Using UPET with PET-MAD-S 1.6, the density and volume per atom were calculated for 21 crystals that contain vanadium, and the results are collected below. The values of mean atomic mass derive from the composition, not from the calculations.

```
crystal     structure  density (g/cm³)  mean atomic mass (u)  volume per atom (Å³)
Ti3V2N5          R-3m             5.72                 31.55                   9.2
VWCN           Pmn2_1            11.31                 65.20                   9.6
VW2N3            Amm2            13.16                 76.77                   9.7
NaV2HO6            R3             3.42                 22.19                  10.8
HfNb2VC4          R3m             8.77                 57.91                  11.0
VGaC2            P3m1             5.03                 36.17                  11.9
VSi2           P6_222             4.79                 35.70                  12.4
BiVO4          I4_1/a             7.07                 53.99                  12.7
TaVO5          P2_1/m             5.74                 44.56                  12.9
TaVO5          Pmn2_1             5.71                 44.56                  13.0
TaVSb2O10          Cm             5.72                 45.39                  13.2
ZrVMoSi6           P2             5.36                 45.18                  14.0
VAl3           I4/mmm             3.80                 32.97                  14.4
V3Ag       Cu3Au type             7.49                 65.17                  14.5
TaNbV3Mn          R3m             9.16                 80.27                  14.6
TiVAl2         P4/mmm             4.16                 38.19                  15.2
V2Al5          P4/mbm             3.66                 33.83                  15.4
Hf2VPtSi4          Pm             9.43                 89.42                  15.7
VCu3Se4         P-43m             5.27                 69.68                  22.0
Ta3VSe10           Pm             6.04                 98.82                  27.2
V2S5           I4/mmm             2.16                 37.45                  28.7
```

The table shows a tendency for mean atomic mass and density to increase together: where the mean atomic mass is higher, the density is mostly higher. TiVAl2 and Ti3V2N5 run against this tendency. The mean atomic mass of TiVAl2 is higher (38.19 u against 31.55 u), yet its density is lower (4.16 g/cm³ against 5.72 g/cm³). That TiVAl2 is less dense than Ti3V2N5 while having heavier atoms is explained by the volume per atom alone. It amounts to 15.2 Å³ for TiVAl2, whereas Ti3V2N5 has 9.2 Å³. Averaged over the 3 crystals that contain nitrogen, the density is 10.06 g/cm³. For the remaining crystals the mean is 5.71 g/cm³. In terms of density, VW2N3 (13.16 g/cm³) and V2S5 (2.16 g/cm³) mark the two ends of the range.